Listed are 9 films that contain gadolinium with their surface energy and mean nearest-neighbour distance, as calculated in SevenNet 0.13.0 with SevenNet-0.

| crystal | crystal structure | film | surface energy (J/m²) | mean nearest-neighbour distance (Å) |
|---|---|---|---|---|
| GdB12(001) | Fm-3m | 7.5 Å | 2.40 | 1.714 |
| GdGaO3(001) | C2/m | 17.3 Å | 1.63 | 1.967 |
| Gd2O3(0001) | P-3m1 | 11.7 Å | 0.79 | 2.325 |
| GdYN2(110) | P4/mmm | 4.9 Å | 0.81 | 2.331 |
| Gd2SeO2(10-11) | P-3m1 | 12.0 Å | 1.15 | 2.376 |
| GdN(001) | rock salt | 19.7 Å | 0.74 | 2.418 |
| GdPd2P2(100) | I4/mmm | 4.1 Å | 0.88 | 2.459 |
| NaGdSeS(11-20) | R3m | 6.1 Å | 0.79 | 2.748 |
| KGdS2(11-20) | R-3m | 6.1 Å | 0.73 | 2.824 |

At the top of the range in surface energy stood GdB12(001) with 2.40 J/m², and at the bottom KGdS2(11-20) with 0.73 J/m². A tendency showed between mean nearest-neighbour distance and surface energy: as one rose, the other mostly fell. Against this tendency, GdPd2P2(100) had a larger mean nearest-neighbour distance than Gd2O3(0001) (2.459 Å and 2.325 Å) but a higher surface energy (0.88 J/m² and 0.79 J/m²).